Crystals of two elements: volume per atom, Fermi velocity and formation energy

Here is what I got for 7 crystals of two elements. The table lists their volume per atom, Fermi velocity and formation energy, all calculated with HSE06 in the unnamed code.

```
crystal     structure  volume per atom (Å³)  mean Fermi velocity (×10⁵ m/s)  formation energy (eV/atom)
Cd2Pt    antifluorite                21.944                          12.693                     -0.3081
PdSi2        fluorite                15.850                           8.957                     -0.2268
TiMo3           Fm-3m                15.302                           6.359                     -0.0729
VMo3            Fm-3m                14.764                           8.130                     -0.1147
RuW              Pmma                14.546                           4.487                      0.0991
RuMo             Pmma                14.305                           4.273                      0.0977
V2Ga           I4/mmm                13.624                           4.730                     -0.2896
```

I see a tendency for a higher Fermi velocity to come with a lower formation energy, with a few entries that don't follow it. It doesn't hold for every pair. For VMo3 I get a Fermi velocity of 8.130 ×10⁵ m/s and a formation energy of -0.1147 eV/atom, for V2Ga a Fermi velocity of 4.730 ×10⁵ m/s and a formation energy of -0.2896 eV/atom, so VMo3 has the higher Fermi velocity but its formation energy is higher. I get a mean formation energy of -0.0300 eV/atom for the 3 crystals that contain molybdenum and -0.1814 eV/atom for all others.